A table of density and mean nearest-neighbour distance for crystals that contain silicon

Below are the density and mean nearest-neighbour distance of 15 crystals that contain silicon, obtained from PET-OMAD-S calculations in UPET 0.3.1.

```
crystal,structure,density (g/cm³),mean nearest-neighbour distance (Å)
HfTi3Si2Ge2,Pm,6.9,2.53
Ti2NbWSi4,Pmm2,6.8,2.59
ZrCuSiAs,P4/nmm,6.8,2.57
Si3PbC4,P3m1,5.8,1.92
LuInSi2O7,C2,5.6,1.73
YNbBe2SiGe,P3m1,5.6,2.38
HfSi3C4,Amm2,5.5,1.92
Si4Ge5Sn2C,Cm,4.8,2.27
Si3N4,Fd-3m,4.0,1.81
Cs2SiF6,Fm-3m,3.9,2.03
Si5Sn2,R3m,3.8,2.43
Si5GeC4,P3m1,3.5,1.94
Si4GeC,P-1,3.3,2.00
Si8GeSn,P1,3.2,2.38
Si7Sn,P-4m2,3.0,2.39
```

HfTi3Si2Ge2 has the highest density in the table, at 6.9 g/cm³, and Si7Sn the lowest, at 3.0 g/cm³. Between the mean nearest-neighbour distance and the density of these crystals there is no clear connection.

Not all of these crystals need be realizable, since calculations of this kind do not address synthesis, and some exist only on paper.